This entry holds the density of states near the Fermi level and formation energy of 10 crystals that contain nickel, as calculated with PBE in CP2K. The mean atomic mass column comes from the formulas, not from the calculations.

| crystal | mean atomic mass (u) | DOS within 0.2 eV of the Fermi level (states/eV per atom) | formation energy (eV/atom) |
|---|---|---|---|
| Fe2Ni2N (P4/mmm) | 48.6 | 0.8 | -0.02 |
| ZnNiAgPd (Cm) | 84.6 | 0.6 | -0.07 |
| Ni3PdSi2 (P-3m1) | 56.4 | 0.6 | -0.47 |
| In2NiSn (P3m1) | 101.8 | 0.5 | 0.08 |
| In4Ni (I4/mmm) | 103.6 | 0.5 | 0.02 |
| Al4NiPd (P4/mmm) | 45.5 | 0.5 | -0.41 |
| HfNi3Si3Ge (Pm) | 63.9 | 0.4 | -0.39 |
| Zn2CdNi (P4/mmm) | 75.5 | 0.4 | -0.06 |
| InNi2Sb (Pmn2_1) | 88.5 | 0.4 | -0.09 |
| CaNiGeH (P4/nmm) | 43.1 | 0.4 | -0.47 |

There is a tendency for mean atomic mass and formation energy to go up together, with some exceptions. The tendency does not hold for InNi2Sb and Fe2Ni2N. Although InNi2Sb has the higher mean atomic mass, 88.5 u compared with 48.6 u, its formation energy of -0.09 eV/atom is lower than the -0.02 eV/atom of Fe2Ni2N.